Minimum direct gaps for a set of crystals that contain antimony

Calculated minimum direct gaps are given for 9 crystals that contain antimony. The calculations used PBEsol+D3 and were run in PySCF. All calculations used geometries relaxed beforehand with PBEsol. Mean atomic masses in the table are derived from the formulae, not from the calculations.

```
crystal,structure,minimum direct gap (eV),mean atomic mass (u)
K4AgAuSbAs,Cm,1.13,82.24
Rb3Sb,Fm-3m,0.70,94.54
AlBSbAs,R3m,1.25,58.62
AlSb,zinc blende,1.63,74.37
BiSbTe2S,Pm,0.23,123.60
Li3Sb,Fm-3m,2.37,35.65
Al4SbAs3,Pmm2,0.77,56.81
KZnSb,P-6m2,0.64,75.41
K3Sb,Fm-3m,0.90,59.76
```

The largest minimum direct gap in the table belongs to Li3Sb (2.37 eV), the smallest to BiSbTe2S (0.23 eV). In general, the mean atomic mass is lower where the minimum direct gap is larger. The relation is a tendency, not a rule. The tendency does not hold for AlSb compared with Al4SbAs3. With a larger minimum direct gap (1.63 eV, against 0.77 eV for Al4SbAs3), AlSb has a higher mean atomic mass, 74.37 u against 56.81 u.